The table lists volume per atom, effective hole mass and band gap for 17 crystals of three elements. All values were calculated with PBEsol+D3(BJ) in VASP.

\begin{tabular}{lrrr}
\hline
crystal & volume per atom (Å³) & hole mass (mₑ) & band gap (eV) \\
\hline
Cd5TeSe4 (I-4m2) & 28.4 & 0.137 & 0.4 \\
GaAlSb2 (Pmn2\_1) & 28.0 & 0.145 & 0.5 \\
GaAlSb2 (P-4m2) & 28.1 & 0.113 & 0.5 \\
In2SeS (R3m) & 26.0 & 0.153 & 0.5 \\
Al4SbAs3 (P-43m) & 23.8 & 0.208 & 0.6 \\
Si2PbC3 (Imm2) & 12.3 & 0.843 & 0.7 \\
Al2TeSe (R3m) & 26.1 & 0.271 & 0.7 \\
AlGa2As3 (P6\_3mc) & 22.1 & 0.158 & 0.9 \\
LiBeP (P4/nmm) & 12.1 & 0.345 & 1.0 \\
AlSbO3 (cubic perovskite) & 10.1 & 0.250 & 1.1 \\
Al4AsP3 (P-43m) & 20.5 & 0.322 & 1.1 \\
Al4As3P (Amm2) & 21.7 & 0.264 & 1.1 \\
Mg5TeSe4 (I-4m2) & 26.6 & 0.688 & 1.9 \\
Ge2N2O (Imm2) & 13.7 & 1.458 & 2.5 \\
AlGa2N3 (P6\_3mc) & 10.9 & 0.597 & 2.6 \\
Mg2AsN3 (Cmc2\_1) & 11.8 & 1.266 & 2.7 \\
ZnBeS2 (P-4m2) & 16.2 & 0.429 & 2.9 \\
\hline
\end{tabular}

The effective hole mass of Ge2N2O is the largest here, at 1.458 mₑ. That of GaAlSb2 (P-4m2) is the smallest, at 0.113 mₑ. Sort the rows by band gap, and the effective hole mass mostly rises along with it. Exceptions exist. Take AlSbO3: its band gap, 1.1 eV, is larger than that of Si2PbC3, 0.7 eV. Yet its effective hole mass, 0.250 mₑ, is smaller than that of Si2PbC3, 0.843 mₑ. Of the crystals, 3 contain nitrogen. Their mean effective hole mass is 1.107 mₑ, against 0.309 mₑ for the others.